This table holds calculated values of the work function and mean nearest-neighbour distance for 6 films with (111) faces. All calculations used RPBE and were run in SIESTA.

```
crystal                             film  work function (eV)  mean nearest-neighbour distance (Å)
AgAuBi(111)       8 Å, Ag at the surface               4.340                                 2.94
AuBiSb(111)       8 Å, Sb at the surface               4.228                                 3.03
AuBi2(111)        8 Å, Bi at the surface               3.655                                 3.06
Mg15Al2Cd3(111)  13 Å, Al at the surface               3.342                                 3.09
Mg3Cd(111)       13 Å, Cd at the surface               3.310                                 3.11
Li2Mg15Cd3(111)  13 Å, Li at the surface               3.304                                 3.11
```

The largest work function belongs to AgAuBi(111), at 4.340 eV. The smallest belongs to Li2Mg15Cd3(111), at 3.304 eV. In most cases, the crystal with the larger mean nearest-neighbour distance has the smaller work function. The 3 crystals that contain cadmium have a mean work function of 3.319 eV, the others one of 4.074 eV.